Calculations with vdW-DF-cx in SIESTA 5.4.2 gave the volume per atom and band gap shown here. The table contains 11 crystals of space group R-3. The mean atomic mass was taken from the formula, not from the calculations.

```
crystal,mean atomic mass (u),volume per atom (Å³),band gap (eV)
LiAsF6,24.5,12.04,4.5
LiMo6Se8,81.0,20.17,0.0
TlMo6Te8,120.1,25.67,0.0
LiVO3,21.2,9.77,2.6
BaTiO3,46.6,14.27,3.5
LiTaO3,47.2,11.17,4.4
TlMo6S8,69.1,18.72,0.0
LiIrF6,39.1,12.63,0.0
LiNbO3,29.6,11.13,3.8
LiBi6Se8,126.2,27.78,0.0
MgTiO3,24.0,10.41,3.6
```

In most cases, the crystal with the larger band gap has the smaller volume per atom. Some pairs break this pattern. LiAsF6 and LiVO3 form an exception. The band gap of LiAsF6 is 4.5 eV, against 2.6 eV for LiVO3. The volume per atom of LiAsF6 is 12.04 Å³, which is larger than the 9.77 Å³ of LiVO3. LiTaO3 and MgTiO3 form one more exception. With 4.4 eV, LiTaO3 has a larger band gap than MgTiO3 with 3.6 eV. Even so, LiTaO3 has a larger volume per atom, at 11.17 Å³ against 10.41 Å³. Consider the series LiVO3 2.6 eV, LiNbO3 3.8 eV, LiTaO3 4.4 eV. One element moves down its group, and the band gap rises at every step.